The volume per atom and density of crystals of space group P4/mcc

Using MACE at the MACE-MPA-0 level, we have calculated the volume per atom and density of 7 crystals of space group P4/mcc, and the table below sets them side by side.

| crystal | volume per atom (Å³) | density (g/cm³) |
|---|---|---|
| Sr2TiIrO6 | 12.49 | 6.80 |
| SbTe4 | 34.15 | 6.15 |
| Nb4WSi | 17.44 | 9.26 |
| Nb4CoSi | 16.16 | 7.86 |
| Nb4NiSi | 16.31 | 7.78 |
| Sr2RuSnO6 | 13.21 | 6.17 |
| Nb4FeSi | 16.28 | 7.74 |

Of the crystals in the table, SbTe4 has the largest volume per atom, 34.15 Å³, and Sr2TiIrO6 the smallest, 12.49 Å³. Setting the density beside the volume per atom, we see no recognizable trend in the values of this table. The relation we use throughout is that density equals mean atomic mass divided by volume per atom. With the mass in u and the volume in Å³, the factor 1.6605 converts this to g/cm³. With 6.15 g/cm³ and 6.17 g/cm³, SbTe4 and Sr2RuSnO6 hardly differ in density, and yet the volume per atom of SbTe4, 34.15 Å³, is clearly distinct from that of Sr2RuSnO6, 13.21 Å³.